## Densities of states near the Fermi level: calculated values for crystals that contain nitrogen

The table lists the densities of states near the Fermi level of 7 crystals that contain nitrogen, calculated with PBEsol in FLEUR. Structural relaxation preceded the calculations and was done with r2SCAN. Unlike the calculated properties, the mean atomic mass requires nothing beyond the formula.

```
crystal          DOS within 0.2 eV of the Fermi level (states/eV per atom)  mean atomic mass (u)
TaW2N3 (R32)                                                         0.453                  98.4
Ti2CN (Pmmn)                                                         0.290                  30.4
Hf2CN (Pmmn)                                                         0.193                  95.7
ZrHfN2 (Pmmn)                                                        0.265                  74.4
Nb2RuN3 (P-3m1)                                                      0.359                  54.8
Ti4CN3 (Cmmm)                                                        0.370                  30.7
Zr2CN (Pmmn)                                                         0.219                  52.1
```

The density of states near the Fermi level is highest for TaW2N3 (0.453 states/eV per atom) and lowest for Hf2CN (0.193 states/eV per atom). Knowing the density of states near the Fermi level of a crystal in this table does not allow a useful estimate of its mean atomic mass. The 4 crystals that contain carbon have a mean density of states near the Fermi level of 0.268 states/eV per atom. For the others the mean is 0.359 states/eV per atom. The members of the series Ti2CN 0.290 states/eV per atom, Zr2CN 0.219 states/eV per atom, Hf2CN 0.193 states/eV per atom differ in a single element, taken from successive periods of one group. The density of states near the Fermi level drops from each member to the next.